# Minimum optical phonon frequency and mean nearest-neighbour distance of crystals that contain nitrogen

This table reports the minimum optical phonon frequency and mean nearest-neighbour distance of 10 crystals that contain nitrogen, calculated with r2SCAN+D3(BJ) using the unnamed plane-wave code.

| crystal | min. optical phonon at Γ (cm⁻¹) | mean nearest-neighbour distance (Å) |
|---|---|---|
| CdCN2 (R-3m) | 201.2 | 1.511 |
| InAlN2 (P3m1) | 150.3 | 1.945 |
| Cd2SiGeN4 (I-4) | 123.9 | 1.888 |
| ScInN2 (Pmn2_1) | 99.8 | 2.106 |
| Sn3N4 (P6_3/m) | 62.6 | 2.025 |
| GaBAsN (P-6m2) | 32.7 | 1.888 |
| H25C23NO4 (P-1) | 27.1 | 1.147 |
| H9C14NO (P2_1/c) | 23.7 | 1.149 |
| CuCNO (P6_3mc) | -86.9 | 1.344 |
| AlBSbN (P-6m2) | -220.6 | 1.991 |

Comparing the minimum optical phonon frequency with the mean nearest-neighbour distance across the table reveals no systematic trend. Of all entries, H25C23NO4 has the smallest mean nearest-neighbour distance at 1.147 Å, whereas ScInN2 reaches 2.106 Å, the largest mean nearest-neighbour distance listed.

By convention, the phonon frequencies below report imaginary modes as negative numbers, and these mark the structure as unstable in this form.